Crystals that contain iron, with computed formation energy and mean nearest-neighbour distance

For 12 crystals that contain iron, the formation energy and mean nearest-neighbour distance were calculated with PBE, using CP2K, and the results are collected in the following table. No calculation is needed for the mean atomic mass, which is determined by the formula of each crystal.

<table>
<tr><th>crystal</th><th>structure</th><th>formation energy (eV/atom)</th><th>mean nearest-neighbour distance (Å)</th><th>mean atomic mass (u)</th></tr>
<tr><td>FeAgAs</td><td>P4/nmm</td><td>0.06</td><td>2.461</td><td>79.55</td></tr>
<tr><td>FeNi3</td><td>Cu3Au type</td><td>-0.11</td><td>2.517</td><td>57.98</td></tr>
<tr><td>MnFe2Pt</td><td>I4/mmm</td><td>-0.11</td><td>2.580</td><td>90.43</td></tr>
<tr><td>FeMoB8</td><td>C2/m</td><td>-0.12</td><td>1.806</td><td>23.83</td></tr>
<tr><td>Fe2PdPt</td><td>P4/mmm</td><td>-0.19</td><td>2.694</td><td>103.30</td></tr>
<tr><td>FeSi2</td><td>fluorite</td><td>-0.19</td><td>2.334</td><td>37.34</td></tr>
<tr><td>TiFe</td><td>CsCl type</td><td>-0.37</td><td>2.562</td><td>51.86</td></tr>
<tr><td>LaHfFe4Si4</td><td>C2/m</td><td>-0.51</td><td>2.395</td><td>65.31</td></tr>
<tr><td>BaFe2AsP</td><td>I4mm</td><td>-0.61</td><td>2.473</td><td>70.98</td></tr>
<tr><td>Ti2FeSeS3</td><td>Cm</td><td>-1.08</td><td>2.365</td><td>46.68</td></tr>
<tr><td>BiFeO3</td><td>R3c</td><td>-1.15</td><td>2.030</td><td>62.56</td></tr>
<tr><td>LaSc2FeO6</td><td>R3</td><td>-2.86</td><td>2.085</td><td>38.07</td></tr>
</table>

- The largest mean nearest-neighbour distance in the table is found for Fe2PdPt, at 2.694 Å, and the smallest mean nearest-neighbour distance for FeMoB8, at 1.806 Å.
- Crystals with a larger mean nearest-neighbour distance are generally found to have a higher mean atomic mass as well, although the trend is not followed in every case.
- If TiFe is compared with FeAgAs, the tendency is seen to be reversed. The mean nearest-neighbour distance of TiFe (2.562 Å) is larger than that of FeAgAs (2.461 Å), whereas its mean atomic mass (51.86 u) is lower than that of FeAgAs (79.55 u).
- With mean nearest-neighbour distance values of 2.580 Å and 2.562 Å, MnFe2Pt and TiFe are nearly matched, but the mean atomic mass of MnFe2Pt (90.43 u) differs clearly from that of TiFe (51.86 u).